The table lists density, formation energy and volume per atom for 12 crystals that contain sulfur, calculated with PBEsol in VASP. Mean atomic masses are taken from the formulas, not from the calculations.

```
crystal       structure  density (g/cm³)  mean atomic mass (u)  formation energy (eV/atom)  volume per atom (Å³)
Ca3SnS            Pm-3m              3.1                 54.20                      -1.153                 28.81
Sc2GaInS6         P-6m2              3.6                 46.68                      -1.110                 21.59
LaSc2S3            Immm              4.6                 54.17                      -1.998                 19.63
WS3              P4/ncc              4.8                 70.00                      -0.331                 24.06
NiS2               Pa-3              4.8                 40.94                      -0.375                 14.02
MgPbS2             Pmmn              5.6                 73.91                      -0.951                 21.74
Zn6Se5S            C2/m              6.3                 68.27                      -0.427                 17.92
Ga2Sb2Te4SeS       Imm2              6.4                100.44                      -0.103                 26.05
CdHg3Se2S2         P3m1              7.2                117.03                      -0.272                 27.06
Lu4S3O3              Pm              8.1                 84.41                      -2.781                 17.39
BaHf2W2S6        P4/mmm              8.1                 95.85                      -1.103                 19.61
BeHg3TeS3          Pmm2              8.5                104.32                      -0.062                 20.44
```

The density is highest for BeHg3TeS3, at 8.5 g/cm³, and lowest for Ca3SnS, at 3.1 g/cm³. A higher density generally goes with a higher mean atomic mass in this set. Against this tendency, NiS2 has a higher density than Ca3SnS (4.8 g/cm³ against 3.1 g/cm³) and still a lower mean atomic mass (40.94 u against 54.20 u). The larger volume per atom of Ca3SnS, 28.81 Å³ against 14.02 Å³ for NiS2, explains why it is less dense than NiS2 although its atoms are heavier. Likewise, Lu4S3O3 combines a higher density than Ga2Sb2Te4SeS (8.1 g/cm³ versus 6.4 g/cm³) with a lower mean atomic mass (84.41 u versus 100.44 u). Density is mean atomic mass over volume per atom. The atoms of Ga2Sb2Te4SeS are heavier, but each occupies 26.05 Å³, against 17.39 Å³ in Lu4S3O3, so Ga2Sb2Te4SeS is less dense. The density of Zn6Se5S (6.3 g/cm³) is close to that of Ga2Sb2Te4SeS (6.4 g/cm³), yet their mean atomic mass differs clearly, 68.27 u against 100.44 u.